All values in the table below are results of calculations with PBEsol in GPAW 26.7.0. They give the work function, surface energy and mean nearest-neighbour distance of 9 films with (0001) faces.

| crystal | crystal structure | film | work function (eV) | surface energy (J/m²) | mean nearest-neighbour distance (Å) |
|---|---|---|---|---|---|
| W4Mo(0001) | R-3m | 9.1 Å | 4.3 | 3.89 | 2.57 |
| VSi2(0001) | P6_422 | 8.4 Å | 4.2 | 2.39 | 2.47 |
| Rh(0001) | hcp | 19.5 Å | 5.4 | 2.35 | 2.66 |
| MoSi2(0001) | P6_222 | 4.4 Å | 4.3 | 2.31 | 2.50 |
| Mo3Sn(0001) | P6_3/mmc | 4.7 Å | 4.8 | 1.73 | 2.67 |
| NaMo3Se3(0001) | P6_3/m | 6.7 Å | 4.2 | 1.08 | 2.61 |
| Ag(0001) | P6_3/mmc | 11.7 Å | 4.6 | 1.02 | 2.85 |
| Al(0001) | P6_3/mmc | 11.8 Å | 4.1 | 0.98 | 2.83 |
| Te(0001) | P3_221 | 9.9 Å | 4.4 | 0.48 | 2.80 |

A higher surface energy goes, as a rule, with a smaller mean nearest-neighbour distance. Of Ag(0001) and Te(0001), it is Ag(0001) that has the higher surface energy (1.02 J/m², against 0.48 J/m² for Te(0001)). Its mean nearest-neighbour distance, however, is larger: 2.85 Å against 2.80 Å. Of all crystals listed, W4Mo(0001) has the highest surface energy (3.89 J/m²) and Te(0001) the lowest (0.48 J/m²).